This table covers 14 point defects in crystals that contain gold. The maximum shift of a host atom and defect formation energy shown for each were computed with PET-OMAD-S, and the runs were done in UPET.

| crystal | crystal structure | defect | max. shift of a host atom (Å) | defect formation energy (eV) |
|---|---|---|---|---|
| LaCuAuGe2 | I-4m2 | La interstitial, cell of 26 atoms | 2.390 | 2.30 |
| LiAuAsCl | Pmmn | As vacancy, cell of 31 atoms | 0.905 | 0.95 |
| MgAlAu2 | P6_3/mmc | Mg interstitial, cell of 33 atoms | 0.660 | 0.33 |
| AlAuSb4O12 | P2/m | Al-on-Sb antisite (site 1 of 2), cell of 36 atoms | 0.477 | -3.98 |
| AuPd2Te6 | P-31m | Pd-on-Te antisite, cell of 27 atoms | 0.390 | 0.32 |
| AgAuTe4 | P2/c | H interstitial, cell of 25 atoms | 0.291 | 0.52 |
| CaAu2Ge2 | I4/mmm | Ca-on-Au antisite, cell of 25 atoms | 0.246 | -0.28 |
| Cu5AuSn2 | Amm2 | Au vacancy, cell of 31 atoms | 0.233 | 0.43 |
| InAgAu3 | P3m1 | Au-on-Ag antisite, cell of 30 atoms | 0.163 | 0.01 |
| In3Au2Sn | R3m | Au-on-Sn antisite, cell of 24 atoms | 0.161 | 0.29 |
| Zr2Al3Au | R-3m | Au vacancy, cell of 47 atoms | 0.078 | 2.80 |
| RbIn2Au4 | I4/mcm | Au-on-In antisite, cell of 28 atoms | 0.062 | 0.66 |
| Zr3Au | Pm-3n | Au-on-Zr antisite, cell of 32 atoms | 0.048 | 1.75 |
| AuPt3 | C2/c | Pt-on-Au antisite, cell of 32 atoms | 0.025 | 0.10 |

Sorting the crystals by maximum shift of a host atom does not put them in any recognizable order of defect formation energy. In this table, the Au vacancy in Zr2Al3Au has the highest defect formation energy, at 2.80 eV, and the Al-on-Sb antisite in AlAuSb4O12 the lowest, at -3.98 eV. All defects here are neutral. Their energies refer to atoms exchanged with the pure elements.